# Films that contain hafnium: density of states near the Fermi level and work function

The table below lists density of states near the Fermi level and work function for 11 films that contain hafnium, calculated with r2SCAN in VASP 6.6.1. Before the calculations, each structure was relaxed with PBEsol.

```
crystal          crystal structure                     film  DOS within 0.2 eV of the Fermi level (states/eV per atom)  work function (eV)
Hf3Co2Ge3(001)                Cmcm                   13.2 Å                                                       0.62                4.57
RaHf2(110)                       –  11 Å, Hf at the surface                                                       1.90                3.53
Hf3C2N(001)                 I4/mmm                   20.6 Å                                                       0.16                3.23
Hf2In5(100)                      –  10 Å, In at the surface                                                       0.65                3.83
Hf2Cu(100)                  I4/mmm                    7.8 Å                                                       0.90                3.42
HfTi2CN2(110)               I4/mmm                    8.8 Å                                                       0.29                2.90
HfAs(11-20)               P6_3/mmc                    5.6 Å                                                       0.39                4.05
Hf2Si3Ge(100)                   C2                    4.4 Å                                                       0.50                4.15
Zr3Hf3Al2(0001)                  –  10 Å, Hf at the surface                                                       1.32                4.25
HfTaN2(11-20)                P-6m2                    9.0 Å                                                       0.42                4.25
HfPtSi2(010)                Pmc2_1                    6.8 Å                                                       0.63                3.46
```

Knowing density of states near the Fermi level gives no clear indication of work function for these crystals. Values of density of states near the Fermi level range from 0.16 states/eV per atom for Hf3C2N(001) to 1.90 states/eV per atom for RaHf2(110).

Averaged over the 3 crystals that contain nitrogen, density of states near the Fermi level is 0.29 states/eV per atom. Over the other crystals it is 0.86 states/eV per atom. For Hf3Co2Ge3(001) and HfPtSi2(010), density of states near the Fermi level is nearly equal at 0.62 states/eV per atom and 0.63 states/eV per atom, while work function differs clearly, 4.57 eV against 3.46 eV.